## Table of formation energy and Debye temperature for crystals of space group Pm-3m

The following 13 crystals of space group Pm-3m are shown with formation energy and Debye temperature. The calculations used PET-OMAD-S and were run in UPET. The mean atomic mass is not a calculated result. It follows from the formula.

```
crystal   formation energy (eV/atom)  mean atomic mass (u)  elastic Debye temperature (K)
Rb3AgBr4                     -1.3556                  85.5                            146
Ba3PbTe4                     -1.3827                 141.2                            159
Pb4Te3S                      -0.3636                 155.5                            170
Sn3PbSe4                     -0.4632                 109.9                            199
CsK3H4                       -0.1859                  31.8                            220
Y4Bi3As                      -1.0646                 132.2                            235
Y3PbS4                       -1.6525                  75.3                            270
La4PN3                       -1.0474                  78.6                            336
YSc3S4                       -2.0324                  44.0                            453
YIn3N4                       -0.3303                  61.2                            503
Hf3TiN4                      -1.9267                  79.9                            533
Zr3HfCN3                     -1.7414                  63.3                            589
Al4PN3                       -0.5779                  22.6                            931
```

Most pairs of crystals follow one pattern. The one with the higher mean atomic mass has the lower Debye temperature. Compare Hf3TiN4 and CsK3H4. The mean atomic mass is higher for Hf3TiN4 (79.9 u) than for CsK3H4 (31.8 u). The Debye temperature is higher for Hf3TiN4 (533 K) than for CsK3H4 (220 K).